Listed below are 10 films with (100) faces together with their maximum atomic spin moment and density of states near the Fermi level, as obtained from calculations with LDA in GPAW. All calculations used structures that had previously been relaxed with PBEsol.

```
crystal,crystal structure,film,max. spin moment of an atom (μB),DOS within 0.2 eV of the Fermi level (states/eV per atom)
Co3Pd2Ir(100),–,"8 Å, Ir at the surface",1.91,1.4
V2W5Si5Ge3(100),–,"8 Å, V at the surface",0.68,0.7
CaFe2P2(100),I4/mmm,5.7 Å,0.44,0.9
AlFe2B2(100),Cmmm,4.3 Å,1.04,0.9
InCo2Au(100),–,"7 Å, Co at the surface",1.72,1.7
Fe2TeSe(100),Pmmn,7.8 Å,1.09,1.1
CaFe2As2(100),I4/mmm,5.9 Å,1.51,1.0
NbVSe4(100),Cmmm,13.0 Å,0.46,0.8
TiVSiGe(100),–,"7 Å, V at the surface",0.79,0.9
Mo2SO3(100),–,"9 Å, S at the surface",0.95,0.7
```

The density of states near the Fermi level and the maximum atomic spin moment show a broad tendency to go together. Crystals with a higher density of states near the Fermi level mostly also have a larger maximum atomic spin moment. Against this tendency, CaFe2P2(100) has a higher density of states near the Fermi level than Mo2SO3(100) (0.9 states/eV per atom and 0.7 states/eV per atom) but a smaller maximum atomic spin moment (0.44 μB and 0.95 μB). The 3 crystals that contain vanadium have a mean density of states near the Fermi level of 0.8 states/eV per atom, compared with 1.1 states/eV per atom for the remaining ones.